## Density and volume per atom of crystals of space group R3c, a worked exercise

Consider the following 14 crystals of space group R3c. Their density and volume per atom were calculated using GPAW 26.7.0 at the PBEsol level, and the results are given in the table. The mean atomic mass is not a result of the calculations. It follows directly from the chemical formula.

```
crystal,mean atomic mass (u),density (g/cm³),volume per atom (Å³)
ZnSiO3,28.3,5.5,8.5
ZnGeO3,37.2,6.4,9.6
MnGeO3,35.1,5.8,10.0
TiRuO3,39.4,6.5,10.0
LiTaO3,47.2,7.4,10.6
ZnSnO3,46.4,6.9,11.2
CdSnO3,55.8,7.5,12.4
Ag3PS3,64.4,5.3,20.1
NaNbS3,42.4,3.4,21.0
AlBiS3,66.4,5.3,21.0
ZnGeSe3,75.0,5.9,21.2
CsPbF3,79.4,6.1,21.7
MgGeSe3,66.8,5.0,22.3
AlBiSe3,94.6,6.4,24.7
```

At one end of the range of volumes per atom stands AlBiSe3, with 24.7 Å³. At the other end is ZnSiO3, with 8.5 Å³. Crystals with a higher mean atomic mass tend, on the whole, to have a larger volume per atom as well.

Compare CdSnO3 with NaNbS3: CdSnO3 has the higher mean atomic mass, 55.8 u as against 42.4 u, and yet its volume per atom (12.4 Å³) is smaller than that of NaNbS3 (21.0 Å³). Taking the 7 crystals that contain oxygen on their own, we find a mean volume per atom of 10.3 Å³. For the remainder the mean is 21.7 Å³.